We calculated the basal-plane phonon-limited resistivity at 300 K and formation energy of 9 crystals of two elements with PBEsol in the unnamed code and list the results below.

```
crystal  structure  basal-plane phonon-limited resistivity at 300 K (μΩ cm)  formation energy (eV/atom)
Cu2Ge        P-62m                                                    15.77                       0.054
Au2Sn       I4/mcm                                                    26.38                      −0.089
Li5Zn2        R-3m                                                    20.66                      −0.094
TiMo5       P4/mmm                                                     5.45                      −0.098
In3Ir2       P-3m1                                                    14.61                      −0.111
Li5Cd2        R-3m                                                    17.66                      −0.185
VGe2        P6_222                                                    77.13                      −0.268
Ti2Pd       I4/mmm                                                    13.85                      −0.465
TiH2        I4/mmm                                                    24.20                      −0.599
```

VGe2 has the highest basal-plane phonon-limited resistivity at 300 K in the table, at 77.13 μΩ cm, and TiMo5 the lowest, at 5.45 μΩ cm. Ranked by formation energy, the crystals show no orderly sequence in basal-plane phonon-limited resistivity at 300 K.